Table of nickel-doped crystals that contain oxygen with their substitution energy and maximum gap near the Fermi level

Below you'll find substitution energy and maximum gap near the Fermi level for 19 nickel-doped crystals that contain oxygen. These are calculated values (PBEsol, run in VASP 6.6.1).

```
crystal      crystal structure                      defect  substitution energy (eV)  max. gap near the Fermi level (eV)
Rh2O3                     R-3c  Ni-doped, cell of 40 atoms                     -0.30                               0.421
K2Ag2SiGeO6                 C2  Ni-doped, cell of 36 atoms                      0.71                               0.384
NaFeO2                P4_12_12  Ni-doped, cell of 32 atoms                      1.88                               0.704
MgZn3O4                     Pm  Ni-doped, cell of 32 atoms                      2.43                               0.493
MgZn2O3                 P6_3mc  Ni-doped, cell of 36 atoms                      2.55                               0.622
MgZnO2                    P3m1  Ni-doped, cell of 36 atoms                      2.56                               0.809
ZnGa4CdO8                F-43m  Ni-doped, cell of 28 atoms                      3.13                               0.549
Li2TaNbO6                   R3  Ni-doped, cell of 40 atoms                      4.14                               1.106
BaSnO3        cubic perovskite  Ni-doped, cell of 35 atoms                      4.51                               0.654
Li3AlGa2O6                C2/m  Ni-doped, cell of 48 atoms                      4.82                               0.570
SrTiO3        cubic perovskite  Ni-doped, cell of 35 atoms                      7.91                               1.034
Sr3HfTi2O9                Cmmm  Ni-doped, cell of 30 atoms                      8.06                               1.131
Sr2HfTiO6                 I4/m  Ni-doped, cell of 40 atoms                      8.06                               1.164
BaSrTi2O6                 P4mm  Ni-doped, cell of 40 atoms                      8.34                               0.636
Ba2ZrTiO6                Fm-3m  Ni-doped, cell of 40 atoms                      8.35                               1.010
Ba2HfTiO6                 Amm2  Ni-doped, cell of 40 atoms                      8.59                               1.449
BaSrTiSnO6                 I-4  Ni-doped, cell of 40 atoms                      8.76                               2.029
Ba2TiSnO6                Fm-3m  Ni-doped, cell of 40 atoms                      9.01                               1.792
ZrO2                    P2_1/c  Ni-doped, cell of 24 atoms                     10.18                               2.383
```

The maximum gap near the Fermi level ranges from 0.384 eV for Ni-doped K2Ag2SiGeO6 up to 2.383 eV for Ni-doped ZrO2. There is a general tendency for the maximum gap near the Fermi level to be larger where the substitution energy is higher, with some exceptions.

One exception is Ni-doped BaSrTi2O6 compared with Ni-doped Li2TaNbO6: the substitution energy of Ni-doped BaSrTi2O6 is higher (8.34 eV against 4.14 eV), but its maximum gap near the Fermi level is smaller, at 0.636 eV against 1.106 eV. The 3 crystals that contain tin have a mean maximum gap near the Fermi level of 1.492 eV. The rest come to 0.904 eV. Defect energies are for neutral defects, with atoms exchanged with the pure elements.